Maximum shift of a host atom and outward shift of the neighbours for germanium vacancies

This page gathers maximum shift of a host atom and outward shift of the neighbours for 17 germanium vacancies. None of these numbers are measured. They come from PBE calculations run in GPAW.

| crystal | crystal structure | defect | max. shift of a host atom (Å) | mean outward shift of neighbours (Å) |
|---|---|---|---|---|
| GeSe | – | Ge vacancy, sheet, cell of 35 atoms | 0.22 | 0.160 |
| Si3Ge2Sn | Imm2 | Ge vacancy (next to 2 Ge and 2 Si), cell of 29 atoms | 2.13 | -0.602 |
| Si10Ge12SnPb | P1 | Ge vacancy (site 6 of 12), cell of 23 atoms | 1.95 | -0.492 |
| SiGe4 | R-3m | Ge vacancy (site 2 of 4), cell of 29 atoms | 0.48 | -0.397 |
| CaBe2Ge2 | P4/nmm | Ge vacancy (4-fold site), cell of 29 atoms | 0.11 | 0.041 |
| Ge3Sn | P-4m2 | Ge vacancy (next to 4 Ge), cell of 31 atoms | 0.43 | -0.400 |
| Si7Ge3 | Cm | Ge vacancy (site 3 of 3), cell of 29 atoms | 0.52 | -0.351 |
| SiGe5 | R3 | Ge vacancy (site 5 of 6), cell of 23 atoms | 0.58 | -0.328 |
| Si3Ge13 | Cm | Ge vacancy (site 12 of 13), cell of 31 atoms | 2.24 | -0.609 |
| Ge | Pm-3m | Ge vacancy, cell of 31 atoms | 0.08 | 0.084 |
| SiGe15 | P3m1 | Ge vacancy (site 2 of 15), cell of 47 atoms | 2.19 | -0.603 |
| SiGe | P-6m2 | Ge vacancy (next to 4 Ge), cell of 31 atoms | 0.43 | -0.199 |
| Si2Ge | Cm | Ge vacancy (site 4 of 4), cell of 35 atoms | 0.46 | -0.247 |
| SiGe7 | P3m1 | Ge vacancy (site 1 of 7), cell of 31 atoms | 0.28 | -0.218 |
| SiGe3 | R-3m | Ge vacancy (site 3 of 3), cell of 31 atoms | 0.39 | -0.195 |
| Si2GeN4 | Pm | Ge vacancy (site 2 of 2), cell of 27 atoms | 0.09 | 0.039 |
| Si3GeC4 | P3m1 | Ge vacancy, cell of 31 atoms | 0.15 | 0.147 |

Among these crystals, the Ge vacancy in GeSe has the largest outward shift of the neighbours (0.160 Å) and the Ge vacancy in Si3Ge13 the smallest (-0.609 Å). Crystals with a larger maximum shift of a host atom tend to have a smaller outward shift of the neighbours, though not in every case.

The tendency does not hold for the Ge vacancy in GeSe and the Ge vacancy in Si2GeN4. The maximum shift of a host atom of the Ge vacancy in GeSe is 0.22 Å and that of the Ge vacancy in Si2GeN4 is 0.09 Å, but the outward shift of the neighbours of the Ge vacancy in GeSe (0.160 Å) is larger than that of the Ge vacancy in Si2GeN4 (0.039 Å). Averaged over the 3 crystals that contain tin, the outward shift of the neighbours is -0.498 Å, compared with -0.191 Å for the rest.